### Table of density of states near the Fermi level and Fermi velocity for crystals of four elements

The table below lists the density of states near the Fermi level and Fermi velocity of 9 crystals of four elements, which I calculated with TPSS in VASP 6.6.1. The crystal structures were relaxed beforehand with r2SCAN. Mean atomic mass is fixed by the formula, so it is not a result of these calculations.

```
crystal   structure  DOS within 0.2 eV of the Fermi level (states/eV per atom)  mean Fermi velocity (×10⁵ m/s)  mean atomic mass (u)
ZrHfSiC         R3m                                                      0.361                           5.744                    77
ZrHfCN          R3m                                                      0.242                           8.535                    74
HfNbCN          R3m                                                      0.333                           6.729                    74
ZrTiCN          R3m                                                      0.306                           6.597                    41
TiWCN           R3m                                                      0.335                           6.232                    64
ZrTiSiGe       Pmmm                                                      0.520                           3.567                    60
TiMoSiC         R3m                                                      0.767                           3.433                    46
HfTiSiC         R3m                                                      0.410                           4.743                    67
ZrMoSiGe       Pmmm                                                      0.554                           5.502                    72
```

In general, a higher density of states near the Fermi level goes with a lower Fermi velocity in this set, with some exceptions. Not every crystal fits. Compared with ZrTiCN, HfNbCN has a higher density of states near the Fermi level (0.333 states/eV per atom versus 0.306 states/eV per atom) but a higher Fermi velocity (6.729 ×10⁵ m/s versus 6.597 ×10⁵ m/s).

I cannot judge from these calculations whether each of these crystals can be made. Some exist only as calculated structures on paper.